# Calculated values of density, mean nearest-neighbour distance and bulk modulus for crystals of two elements

We calculated the density, mean nearest-neighbour distance and bulk modulus of 14 crystals of two elements with PBEsol, using GPAW, and collect the results in the table below. The mean atomic mass is included for reference and is fixed by the formula, independent of the calculations.

| crystal | mean atomic mass (u) | density (g/cm³) | mean nearest-neighbour distance (Å) | bulk modulus (GPa) |
|---|---|---|---|---|
| BaSr (CsCl type) | 112.5 | 3.40 | 4.15 | 10.7 |
| Rb3Bi (Fm-3m) | 116.3 | 4.37 | 3.86 | 11.2 |
| Na5Li3 (Im-3m) | 17.0 | 0.93 | 3.40 | 9.5 |
| NaLi7 (Im-3m) | 8.9 | 0.67 | 3.07 | 12.6 |
| Li7Mg (P-6m2) | 9.1 | 0.75 | 3.04 | 16.5 |
| InSb (rock salt) | 118.3 | 7.22 | 3.01 | 57.4 |
| TiSi (NiAs type) | 38.0 | 3.83 | 2.56 | 115.8 |
| BeTe (zinc blende) | 68.3 | 5.14 | 2.43 | 60.5 |
| Li2S (Pnma) | 15.3 | 1.78 | 2.43 | 43.7 |
| HgF2 (fluorite) | 79.5 | 9.28 | 2.40 | 102.9 |
| Si2Ge (P-3m1) | 42.9 | 3.40 | 2.38 | 85.8 |
| SbO2 (fluorite) | 51.3 | 7.11 | 2.27 | 176.1 |
| HfO2 (P4_2/nmc) | 70.2 | 10.67 | 2.08 | 210.4 |
| VH2 (fluorite) | 17.7 | 4.83 | 1.81 | 188.8 |

A higher bulk modulus is, for most of the crystals, accompanied by a smaller mean nearest-neighbour distance. Comparing TiSi and Si2Ge shows a deviation from this behaviour, since TiSi combines a higher bulk modulus (115.8 GPa against 85.8 GPa) with a mean nearest-neighbour distance that is larger (2.56 Å against 2.38 Å). Among the crystals considered, HfO2 has the highest bulk modulus (210.4 GPa), whereas Na5Li3 has the lowest bulk modulus (9.5 GPa). A mean bulk modulus of 20.6 GPa is found for the 4 crystals that contain lithium, and one of 102.0 GPa for all others.